### Effective hole mass, minimum direct gap and effective electron mass of crystals of three elements

This table covers 11 crystals of three elements. Its columns give the effective hole mass, minimum direct gap and effective electron mass. The numbers come from optB88-vdW calculations run in SIESTA. Before these calculations, the structures were relaxed. The method used for that step was PBEsol.

```
crystal   structure  hole mass (mₑ)  minimum direct gap (eV)  electron mass (mₑ)
AlInAs2        P3m1            0.15                      0.5               0.049
AlInS3         C2/m            0.37                      1.1               0.161
ZnSiN2          R3m            0.64                      0.9               0.243
MgZn2O3          Cc            0.77                      1.8               0.245
LiNbO3         R-3c            1.81                      2.6               0.572
Rb4RuS4       P-43m            2.01                      0.4               1.092
Ta3SbO10       Pmm2            2.02                      1.7               0.613
MgCrO4         Cmcm            2.04                      2.5               2.726
Zr3HfO8          P2            2.21                      4.4               1.566
HfZnO3          R3c            2.44                      3.8               0.404
HfSn3O8          P2            2.52                      2.2               0.272
```

The effective hole mass and the minimum direct gap tend to move together. Where the effective hole mass is larger, the minimum direct gap is usually larger too. A few crystals may not follow this. Here is one exception. The effective hole mass of Rb4RuS4 is 2.01 mₑ, and that of AlInS3 is 0.37 mₑ. So Rb4RuS4 has the larger effective hole mass. But the minimum direct gap of Rb4RuS4 is smaller: 0.4 eV, compared with 1.1 eV for AlInS3.

The same kind of exception appears with Ta3SbO10 and LiNbO3. With 2.02 mₑ, Ta3SbO10 has the larger effective hole mass of the two, since LiNbO3 has 1.81 mₑ. Its minimum direct gap, however, is smaller. It is 1.7 eV for Ta3SbO10 and 2.6 eV for LiNbO3. Now split the table into two groups. 3 crystals contain hafnium. Their mean minimum direct gap is 3.5 eV. The remaining crystals have a mean minimum direct gap of 1.4 eV.